# Table of degree of spin polarisation near the Fermi level and density of states near the Fermi level for elemental crystals

Listed here are the degree of spin polarisation near the Fermi level and density of states near the Fermi level of 9 elemental crystals. All values were obtained from PBE calculations run in FLEUR.

```
crystal  structure  degree of spin polarisation (%)  DOS within 0.2 eV of the Fermi level (states/eV per atom)
Co           Fd-3m                             73.7                                                        1.1
Co        P6_3/mmc                             66.4                                                        0.9
Tb             hcp                             68.9                                                        6.1
Co             bcc                             79.8                                                        1.5
Fe             bcc                             47.2                                                        1.0
Co             fcc                             73.6                                                        1.2
Ni             hcp                             83.2                                                        2.1
Ni             fcc                             79.2                                                        1.7
Co             hcp                             64.7                                                        0.9
```

Of all entries, Ni (hcp) has the highest degree of spin polarisation near the Fermi level, at 83.2 %, while Fe has the lowest degree of spin polarisation near the Fermi level, at 47.2 %. On the whole, degree of spin polarisation near the Fermi level increases along with density of states near the Fermi level: where the density of states near the Fermi level is higher, the degree of spin polarisation near the Fermi level is usually higher too. A counterexample is given by Tb and Co (bcc). Although Tb has the higher density of states near the Fermi level (6.1 states/eV per atom against 1.5 states/eV per atom), a lower degree of spin polarisation near the Fermi level is obtained for it (68.9 % against 79.8 %).